### Films that contain aluminium: surface energy and work function

This table gives surface energy and work function for 16 films that contain aluminium. They were computed in SIESTA at the PBE level.

```
crystal	crystal structure	film	surface energy (J/m²)	work function (eV)
AlInSbN(11-20)	P3m1	5.9 Å	0.4	4.625
Al3CuAg(11-20)	P3m1	4.3 Å	0.9	4.141
Al3Cu(111)	Cu3Au type	4.5 Å	0.9	4.070
AlAg(11-20)	WC type	5.9 Å	1.0	3.871
Al4Ni(001)	I4/m	7.7 Å	1.0	3.930
Al2NiAg(11-20)	R3m	4.3 Å	1.3	3.997
AlCu(110)	P4/mmm	6.2 Å	1.3	4.255
Al4NiCu2(11-20)	R3m	4.1 Å	1.4	3.950
Al2NiCu(110)	P4/mmm	6.2 Å	1.5	4.479
Al3Ru2(001)	I4/mmm	7.2 Å	1.5	3.142
AlNi(110)	CsCl type	8.1 Å	1.7	4.564
TiTaAl3Ag(010)	Amm2	6.0 Å	1.8	3.921
TiAl2(100)	Cmmm	5.9 Å	1.8	3.893
MnAl2Ni(110)	P4/mmm	5.9 Å	1.9	4.478
TaAl(10-10)	R-3m	6.8 Å	2.0	3.862
AlCo(110)	CsCl type	6.0 Å	2.3	4.647
```

- At 4.647 eV, the work function of AlCo(110) is the largest in the table. The smallest is that of Al3Ru2(001), at 3.142 eV.
- No clear connection between the work function and the surface energy appears in these data.
- AlAg(11-20) and TiTaAl3Ag(010) have nearly the same work function, 3.871 eV and 3.921 eV, but clearly different surface energies, 1.0 J/m² and 1.8 J/m².